For 12 crystals that contain iron, the transverse speed of sound, shear modulus and mean nearest-neighbour distance were calculated in UPET at the PET-OMat-S level and are listed below.

| crystal | transverse speed of sound (km/s) | shear modulus (GPa) | mean nearest-neighbour distance (Å) |
|---|---|---|---|
| FeCoPd2 (Pmm2) | 2.15 | 46 | 2.623 |
| Fe6CoNi2Pd2Pt (Cm) | 2.69 | 73 | 2.548 |
| FeCo2Ge (Heusler) | 2.69 | 63 | 2.484 |
| VFe (CsCl type) | 2.71 | 55 | 2.492 |
| VFeAs2 (P-3m1) | 2.78 | 55 | 2.440 |
| FeRuSb4 (P2_12_12) | 2.84 | 68 | 2.588 |
| Fe2Ni5Pt (Pmmm) | 2.95 | 93 | 2.512 |
| Fe7Ni (Pmmm) | 2.96 | 71 | 2.457 |
| Fe2Ni2Ru (I4mm) | 2.97 | 82 | 2.525 |
| Fe2NiPdB2 (Cm) | 2.98 | 75 | 2.101 |
| Mn4Fe7RhSi4 (P-43m) | 3.88 | 116 | 2.411 |
| LaAl2FeO6 (Fm-3m) | 3.95 | 85 | 2.030 |

The highest transverse speed of sound in the table belongs to LaAl2FeO6 (3.95 km/s), the lowest to FeCoPd2 (2.15 km/s). By and large, transverse speed of sound increases along with shear modulus across these crystals. Against the tendency, Fe2Ni5Pt shows a higher shear modulus than Fe2NiPdB2 (93 GPa vs. 75 GPa), while its transverse speed of sound is lower (2.95 km/s vs. 2.98 km/s). The 3 crystals that contain cobalt have a mean transverse speed of sound of 2.51 km/s. The others average 3.11 km/s.